Calculated surface energy and minimum direct gap of films that contain gallium

The following table gives surface energy and minimum direct gap for 15 films that contain gallium. The values were obtained with r2SCAN, as implemented in VASP.

| crystal | crystal structure | film | surface energy (J/m²) | minimum direct gap (eV) |
|---|---|---|---|---|
| ZnGa2S4(101) | I-42m | 9.3 Å | 0.63 | 2.5 |
| AlGa3As2P2(010) | Cm | 5.9 Å | 0.89 | 0.8 |
| Sr2TaGaO6(100) | I4/m | 8.3 Å | 1.46 | 3.5 |
| Al2Ga3Sb4As(100) | Imm2 | 8.6 Å | 0.60 | 0.8 |
| Ga5As2P3(100) | C2 | 17.5 Å | 1.27 | 1.4 |
| AlGa2N3(100) | Imm2 | 9.5 Å | 2.21 | 2.5 |
| GaAgSe2(110) | I-42d | 4.2 Å | 0.31 | 2.9 |
| AlGaInP3(010) | Cm | 5.9 Å | 0.93 | 1.1 |
| Ga3In2As5(010) | Cm | 4.1 Å | 0.50 | 2.0 |
| GaCuO2(11-20) | R-3m | 4.5 Å | 1.27 | 0.9 |
| GaIn3Te4(100) | I-42m | 8.3 Å | 0.16 | 0.9 |
| Ga2BSbAs2(11-20) | P3m1 | 5.8 Å | 0.79 | 0.4 |
| Ga2BAs3(11-20) | P3m1 | 5.8 Å | 0.66 | 0.5 |
| GaP(10-10) | wurtzite | 6.6 Å | 0.77 | 2.0 |
| GaIn4As5(100) | I-4 | 9.5 Å | 0.87 | 1.1 |

Of the crystals listed, Sr2TaGaO6(100) has the largest minimum direct gap (3.5 eV) and Ga2BSbAs2(11-20) the smallest (0.4 eV). For these crystals, the surface energy and the minimum direct gap appear unrelated. The mean minimum direct gap is 1.0 eV for the 7 crystals that contain arsenic and 2.0 eV for all others.